### Volume per atom, degree of spin polarisation near the Fermi level, maximum zone-centre phonon frequency without LO shift and maximum atomic spin moment of crystals of space group P-31m, calculated values

Using the unnamed code at the PBEsol level, I obtained the volume per atom, degree of spin polarisation near the Fermi level, maximum zone-centre phonon frequency without LO shift and maximum atomic spin moment of 7 crystals of space group P-31m, as listed below.

```
crystal  volume per atom (Å³)  degree of spin polarisation (%)  max. phonon at Γ, no LO shift (cm⁻¹)  max. spin moment of an atom (μB)
Mn2ZnO6                   9.5                           100.00                                   660                               1.9
CaCo2O6                  11.1                            93.83                                   671                               1.1
Co7Ni2                   10.4                            70.10                                   282                               1.7
CaIr2O6                  12.7                            58.22                                   635                               0.5
CaRh2O6                  12.4                            38.83                                   618                               0.4
Fe2Ir7                   13.4                             5.90                                   255                               2.2
Mn2Ir7                   13.4                             5.16                                   267                               1.7
```

Crystals with a higher maximum zone-centre phonon frequency without LO shift mostly have a higher degree of spin polarisation near the Fermi level as well. Not every pair follows this. For CaCo2O6 the maximum zone-centre phonon frequency without LO shift is 671 cm⁻¹ and for Mn2ZnO6 it is 660 cm⁻¹, so CaCo2O6 has the higher maximum zone-centre phonon frequency without LO shift, yet the degree of spin polarisation near the Fermi level of CaCo2O6, 93.83 %, is lower than that of Mn2ZnO6, 100.00 %.